Point defects in crystals that contain fluorine: change in volume per atom and distance to the site's neighbours

The table lists the change in volume per atom and distance to the site's neighbours of 9 point defects in crystals that contain fluorine, calculated with SevenNet-l3i5+D3(BJ) in SevenNet.

\begin{tabular}{lrrrr}
\hline
crystal & crystal structure & defect & change in volume (\%) & mean distance to neighbours (Å) \\
\hline
LiHF2 & R-3m & O-doped, cell of 32 atoms & 1.4 & 1.01 \\
RbMnF3 & cubic perovskite & Cr-doped, cell of 40 atoms & -1.3 & 2.00 \\
Al2GaF9 & Cmmm & Cl-doped, cell of 24 atoms & 3.8 & 2.16 \\
CaHF & half-Heusler & La-doped, cell of 24 atoms & 2.9 & 2.38 \\
CaF2 & Pnma & Bi-doped, cell of 24 atoms & 3.9 & 2.51 \\
BaZnAsF & P4/nmm & 12.5\% O & 0.7 & 2.53 \\
NaBiF4 & R-3m & S-doped, cell of 24 atoms & 5.5 & 2.67 \\
BaBrF & P4/nmm & Cl-doped, cell of 24 atoms & -0.9 & 3.40 \\
BaIF & P4/nmm & S-doped, cell of 24 atoms & -0.8 & 3.92 \\
\hline
\end{tabular}

Across this table, distance to the site's neighbours and change in volume per atom vary without a clear connection. S-doped BaIF has the largest distance to the site's neighbours in the table, 3.92 Å. O-doped LiHF2 has the smallest distance to the site's neighbours, 1.01 Å.